### Computed values: ionisation energy, electron affinity and band gap of sheets that contain sulfur

Here are 10 sheets that contain sulfur. For each one the table gives the ionisation energy, electron affinity and band gap. These are calculated values, from PBEsol runs in Quantum ESPRESSO.

```
crystal	ionisation energy (eV)	electron affinity (eV)	band gap (eV)
SnSO4	8.067	3.657	4.4
Bi2S3	6.407	5.385	1.0
TiSn2S6	6.365	5.845	0.5
GaBiS3	6.045	4.326	1.7
Pb3SO6	5.983	3.308	2.7
Zr4Se3S5	5.923	5.303	0.6
Na2SnH6S6	5.656	2.967	2.7
PdPtTe2S2	4.977	3.886	1.1
Tl2S	4.756	3.477	1.3
GeSn2S3	4.570	3.222	1.3
```

Crystals with a larger electron affinity tend to have a smaller band gap. The rule is not strict. SnSO4 is an exception. Its electron affinity is larger than that of GeSn2S3 (3.657 eV against 3.222 eV). Yet its band gap is larger: 4.4 eV against 1.3 eV. The largest band gap belongs to SnSO4, with 4.4 eV. The smallest band gap belongs to TiSn2S6, with 0.5 eV.